For 8 crystals of space group C2/m that contain oxygen, the lattice parameter c, minimum optical phonon frequency and band gap were calculated with LDA in SIESTA and are given below.

```
crystal    c (Å)  min. optical phonon at Γ (cm⁻¹)  band gap (eV)
Sr2HfSnO6   5.74                            73.49          4.073
Sr2ZrSnO6   5.77                            70.72          3.837
Li5TaO5     5.73                           117.63          3.749
Ge2OF5      7.50                            41.99          3.147
Li5SbO5     5.79                           153.36          2.786
Hf2In2O7    5.42                           −33.14          2.525
Sr2HfPbO6   5.84                            50.26          2.071
SrW2O6      5.52                           112.21          1.168
```

The minimum optical phonon frequency does not follow the band gap in any clear way. Crystals that contain hafnium, 3 in total, average 30.20 cm⁻¹ in minimum optical phonon frequency. The remaining crystals average 99.18 cm⁻¹.

Negative entries in the phonon table denote imaginary frequencies. They indicate that the structure is not stable in this form. Not all of these crystals are necessarily accessible in practice. Some have so far only been computed.